Using VASP 6.6.1 and PBEsol, we obtained the formation energy, volume per atom and density of 8 crystals of space group Cmme, listed in the table that follows.

```
crystal,formation energy (eV/atom),volume per atom (Å³),density (g/cm³)
YSc2AlN4,-1.66,11.465,4.74
Zr2HfTiN4,-1.94,11.128,8.67
InAg3O2,-0.18,17.971,7.24
Hf4CN2,-1.43,13.256,13.49
NbAg,0.06,16.985,9.81
Li3InS2,-0.71,25.174,2.20
Li3InO2,-1.29,13.828,3.36
Al2CuIr,-0.67,13.255,9.70
```

The volume per atom is largest for Li3InS2 (25.174 Å³) and smallest for Zr2HfTiN4 (11.128 Å³). Crystals with a higher formation energy mostly show a larger volume per atom too, although not every pair need follow this. NbAg and Li3InS2 run against this pattern. NbAg has the higher formation energy (0.06 eV/atom vs. −0.71 eV/atom), and still its volume per atom, 16.985 Å³, is smaller than the 25.174 Å³ found for Li3InS2. Splitting the table, we find a mean volume per atom of 18.991 Å³ for the 3 crystals that contain indium and of 13.218 Å³ for all others.